### Volume per atom and formation energy in crystals of three elements

This table reports calculated volume per atom and formation energy for 13 crystals of three elements. The calculations used PBEsol in VASP 6.6.1.

```
crystal,structure,volume per atom (Å³),formation energy (eV/atom)
Li4WO4,I4/m,10.330,-1.987
MnFeNi6,Pmm2,10.689,-0.053
ScZrCo4,F-43m,12.905,-0.378
ZrSn5N8,F-43m,13.264,-0.214
Ga4CoIr3,Im-3m,13.344,-0.366
Cr3MoO12,P4mm,13.754,-1.618
LaMg2Pd9,R-3m,17.213,-0.481
ThPt2Si2,I4/mmm,17.609,-1.081
CdHg2Se3,C2,25.321,-0.279
GaIn4As5,Imm2,27.080,-0.207
TlSb2P3,P-6m2,27.239,0.306
Ba3BiN,P6_3/mmc,32.668,-0.929
SnPb4Te5,R-3m,32.971,-0.357
```

With 0.306 eV/atom, TlSb2P3 shows the highest formation energy of the crystals listed, whereas Li4WO4 shows the lowest formation energy, −1.987 eV/atom. In this set, formation energy and volume per atom do not appear to be related in any clear way.